Crystals that contain zinc: formation energy and effective hole mass

The table below lists the formation energy and effective hole mass of 16 crystals that contain zinc. All values were calculated with PBEsol in GPAW.

| crystal | formation energy (eV/atom) | hole mass (mₑ) |
|---|---|---|
| MgZnTl2H6 (Fm-3m) | 0.1591 | 0.486 |
| Mg2Zn3CdSe6 (P3m1) | -0.8125 | 0.382 |
| Zn6Cd2TeSeS6 (Pm) | -0.6675 | 0.302 |
| Ca3ZnF8 (Pm-3m) | -3.4680 | 2.919 |
| MgZnSiO4 (I2_12_12_1) | -2.4172 | 3.036 |
| TiZnBr6 (R-3) | -1.1295 | 0.585 |
| TiZnCdSe4 (I-4) | -0.6712 | 0.765 |
| Mg2ZnHgTe4 (Cm) | -0.5322 | 0.288 |
| Mg2ZnCdS4 (Cm) | -1.0710 | 0.458 |
| Zn2BeHgTe4 (I-42m) | -0.3054 | 0.176 |
| TiZn2SiO6 (R3) | -2.2832 | 2.288 |
| MgZnCd2Te4 (Pmm2) | -0.4868 | 0.212 |
| Zn2Al3InO8 (R-3m) | -2.3515 | 1.753 |
| LiZnPTe4 (I-4) | -0.1832 | 0.476 |
| Zn4Te2SeS (P-42m) | -0.5330 | 0.207 |
| Zn2Pb2Se3S (Pm) | -0.5223 | 0.587 |

In most cases, a higher formation energy was accompanied by a smaller effective hole mass. An exception to this tendency was MgZnTl2H6: its formation energy was higher than that of Zn4Te2SeS (0.1591 eV/atom against -0.5330 eV/atom), yet its effective hole mass was larger (0.486 mₑ against 0.207 mₑ). These results did not settle which of the crystals could actually be made. Some of them were purely hypothetical.